# Volume per atom, density and band gap, computed for crystals that contain sodium

SIESTA calculations with PBE supplied the volume per atom, density and band gap of the 10 crystals that contain sodium tabulated below. Mean atomic masses in the table come directly from the formulas, not from the calculations. Band gaps calculated with PBE are usually smaller than measured ones. Usually, volumes calculated with PBE are a little too large, so the densities are a little too low.

| crystal | structure | volume per atom (Å³) | density (g/cm³) | mean atomic mass (u) | band gap (eV) |
|---|---|---|---|---|---|
| Na4HF3 | Pm-3m | 13.320 | 2.337 | 18.75 | 5.14 |
| NaAg2 | cubic Laves | 21.822 | 6.055 | 79.58 | 0.00 |
| NaGaCd2 | F-43m | 21.946 | 6.007 | 79.38 | 0.00 |
| Na6TeC | P-6m2 | 26.004 | 2.215 | 34.69 | 0.00 |
| K2NaAsCl6 | Fm-3m | 28.202 | 2.289 | 38.88 | 3.02 |
| Na2O | P6_3/mmc | 13.685 | 2.507 | 20.66 | 1.50 |
| NaS | NiAs type | 20.850 | 2.192 | 27.52 | 0.00 |
| Na8InHg3Pb4 | P-6m2 | 29.169 | 6.153 | 108.08 | 0.00 |
| Na4Cl3F | Pm-3m | 21.286 | 2.119 | 27.16 | 4.94 |
| Na3AuCl4 | I4/mmm | 23.021 | 3.676 | 50.97 | 0.48 |

Between Na4HF3, at 13.320 Å³, and Na8InHg3Pb4, at 29.169 Å³, lie all other volumes per atom of the table. Crystals with a larger volume per atom tend to have a higher mean atomic mass as well. Compared with NaAg2, Na6TeC has a larger volume per atom, 26.004 Å³ against 21.822 Å³. Even so, its mean atomic mass of 34.69 u is lower than that of NaAg2, 79.58 u.